Maximum zone-centre phonon frequency without LO shift, Young's modulus and elastic constant C11 across crystals of space group R-3m

Using UPET with PET-OMat-S, we computed the maximum zone-centre phonon frequency without LO shift, Young's modulus and elastic constant C11 of 13 crystals of space group R-3m. The table summarizes the results.

| crystal | max. phonon at Γ, no LO shift (cm⁻¹) | Young's modulus (GPa) | C11 (GPa) |
|---|---|---|---|
| Zr3HfN4 | 511 | 332.42 | 408 |
| Ti2NbAlRu4 | 299 | 280.14 | 353 |
| AlFe6Si | 371 | 195.77 | 313 |
| Li2Al4NiPt | 449 | 158.77 | 220 |
| Co3GeSnS2 | 411 | 151.97 | 168 |
| AlNiCu2 | 333 | 139.86 | 205 |
| Nb2SiC | 621 | 102.60 | 251 |
| In2Co3 | 249 | 95.55 | 162 |
| HfTiGe2 | 271 | 90.92 | 155 |
| MnNiTe2 | 160 | 69.56 | 92 |
| SrHfSb2 | 139 | 68.08 | 84 |
| SmLuTe2 | 148 | 59.54 | 89 |
| LaSm | 79 | 34.68 | 50 |

On the whole, entries whose elastic constant C11 is higher also show a higher maximum zone-centre phonon frequency without LO shift. Compare Ti2NbAlRu4 and Li2Al4NiPt: Ti2NbAlRu4 has the higher elastic constant C11, 353 GPa against 220 GPa, yet its maximum zone-centre phonon frequency without LO shift of 299 cm⁻¹ is lower than the 449 cm⁻¹ found for Li2Al4NiPt. In this set, the maximum zone-centre phonon frequency without LO shift is highest for Nb2SiC (621 cm⁻¹) and lowest for LaSm (79 cm⁻¹). As with all such calculations, it remains open whether all of these crystals can be made. Several exist only on paper.